Values of maximum zone-centre phonon frequency without LO shift, minimum optical phonon frequency and mean nearest-neighbour distance are given for 11 crystals that contain tin. All were obtained from PET-OMat-S calculations performed with UPET.

| crystal | max. phonon at Γ, no LO shift (cm⁻¹) | min. optical phonon at Γ (cm⁻¹) | mean nearest-neighbour distance (Å) |
|---|---|---|---|
| V2SnPbH2 (Pmm2) | 1141 | 83.0 | 2.2089 |
| Mn4Sn2CN (P-3m1) | 563 | 59.5 | 2.1982 |
| CoAuSn2 (Pmma) | 243 | 24.2 | 2.6124 |
| TaSnS8 (P422) | 407 | 45.5 | 2.2336 |
| ZnSnSbP (Pmm2) | 275 | 57.8 | 2.5372 |
| Ge3Sn (P-6m2) | 257 | 33.1 | 2.5469 |
| InSnTe2 (P4/mmm) | 85 | 33.0 | 3.1761 |
| YScSn (I4/mmm) | 219 | 76.2 | 3.1075 |
| NiAuSn8 (C222) | 166 | 38.4 | 2.7631 |
| Si2GeSn (R3m) | 422 | 66.6 | 2.4710 |
| Sn4Se3S5 (Cm) | 292 | 57.7 | 2.6393 |

Crystals with a larger mean nearest-neighbour distance generally have a lower maximum zone-centre phonon frequency without LO shift. Sn4Se3S5 departs from this tendency: its mean nearest-neighbour distance is larger than that of Ge3Sn (2.6393 Å against 2.5469 Å), yet its maximum zone-centre phonon frequency without LO shift is higher (292 cm⁻¹ against 257 cm⁻¹).